Calculations with HSE12, carried out in VASP, provide the band gaps of the 10 crystals of space group C2 listed below. All crystal structures had been relaxed with HSE06 before the present calculations were made. The mean atomic mass listed in the table is obtained from the formula and not from the calculations.

```
crystal        band gap (eV)  mean atomic mass (u)
MgBe3Ge4P8               2.0                  36.9
MgCu2GeSe2S2             2.1                  55.8
CaCu2GeSe2S2             2.6                  57.7
ZnCu2GeSe2S2             1.7                  60.9
CdCu2GeSe2S2             1.7                  66.8
Cd2Si2SbAs3              1.4                  78.4
Cu2GePbSe2S2             2.0                  78.6
ZnCuAgSnSe4              1.3                  83.9
Cd2Si2Sb3As              1.1                  90.1
In2CuAgTe2Se2            1.1                 101.8
```

- The band gap tends to decrease as the mean atomic mass increases. Crystals whose mean atomic mass is higher mostly show a smaller band gap.
- The tendency is not followed by CaCu2GeSe2S2 and MgBe3Ge4P8. Here CaCu2GeSe2S2 has the higher mean atomic mass, 57.7 u compared with 36.9 u, while its band gap of 2.6 eV is larger than the value of 2.0 eV for MgBe3Ge4P8.
- Separating the 6 crystals that contain germanium from the rest gives mean band gaps of 2.0 eV and 1.2 eV, respectively.